Table of ionisation energy, band gap and electron affinity for films with (10-10) faces

The table lists 14 films with (10-10) faces together with their ionisation energy, band gap and electron affinity, as calculated with HSE06@PBE in GPAW. All geometries come from an earlier relaxation with PBE.

```json
[
  {"crystal": "BaLiBi(10-10)", "crystal structure": "P-62m", "film": "7.3 Å", "ionisation energy (eV)": 3.048, "band gap (eV)": 0.86, "electron affinity (eV)": 2.2},
  {"crystal": "NaS(10-10)", "crystal structure": "P-62m", "film": "4.4 Å", "ionisation energy (eV)": 4.192, "band gap (eV)": 2.25, "electron affinity (eV)": 1.9},
  {"crystal": "In2SbAs(10-10)", "crystal structure": "–", "film": "8 Å, Sb at the surface", "ionisation energy (eV)": 4.521, "band gap (eV)": 0.74, "electron affinity (eV)": 3.8},
  {"crystal": "BP(10-10)", "crystal structure": "wurtzite", "film": "8.3 Å", "ionisation energy (eV)": 5.554, "band gap (eV)": 1.49, "electron affinity (eV)": 4.1},
  {"crystal": "InP(10-10)", "crystal structure": "wurtzite", "film": "7.3 Å", "ionisation energy (eV)": 5.606, "band gap (eV)": 1.74, "electron affinity (eV)": 3.9},
  {"crystal": "ZnTe(10-10)", "crystal structure": "wurtzite", "film": "15.1 Å", "ionisation energy (eV)": 5.672, "band gap (eV)": 2.29, "electron affinity (eV)": 3.4},
  {"crystal": "AlAs(10-10)", "crystal structure": "wurtzite", "film": "7.0 Å", "ionisation energy (eV)": 5.804, "band gap (eV)": 2.34, "electron affinity (eV)": 3.5},
  {"crystal": "CdSe(10-10)", "crystal structure": "wurtzite", "film": "15.2 Å", "ionisation energy (eV)": 6.253, "band gap (eV)": 1.71, "electron affinity (eV)": 4.5},
  {"crystal": "MgTe(10-10)", "crystal structure": "wurtzite", "film": "8.0 Å", "ionisation energy (eV)": 6.328, "band gap (eV)": 3.24, "electron affinity (eV)": 3.1},
  {"crystal": "GaN(10-10)", "crystal structure": "–", "film": "11 Å, Ga at the surface", "ionisation energy (eV)": 6.510, "band gap (eV)": 2.63, "electron affinity (eV)": 3.9},
  {"crystal": "MgZnSe2(10-10)", "crystal structure": "P6_3mc", "film": "7.2 Å", "ionisation energy (eV)": 6.555, "band gap (eV)": 2.75, "electron affinity (eV)": 3.8},
  {"crystal": "AlInS3(10-10)", "crystal structure": "R-3", "film": "5.5 Å", "ionisation energy (eV)": 7.099, "band gap (eV)": 2.77, "electron affinity (eV)": 4.3},
  {"crystal": "BN(10-10)", "crystal structure": "wurtzite", "film": "19.9 Å", "ionisation energy (eV)": 7.256, "band gap (eV)": 5.27, "electron affinity (eV)": 2.0},
  {"crystal": "LuF3(10-10)", "crystal structure": "P-3m1", "film": "13.4 Å", "ionisation energy (eV)": 11.171, "band gap (eV)": 9.50, "electron affinity (eV)": 1.7}
]
```

The band gap ranges from 0.74 eV for In2SbAs(10-10) up to 9.50 eV for LuF3(10-10). As a rough rule here, the higher the ionisation energy, the larger the band gap. BP(10-10) and NaS(10-10) go against this. The ionisation energy of BP(10-10) is higher (5.554 eV versus 4.192 eV), but its band gap, 1.49 eV, is smaller than the 2.25 eV of NaS(10-10).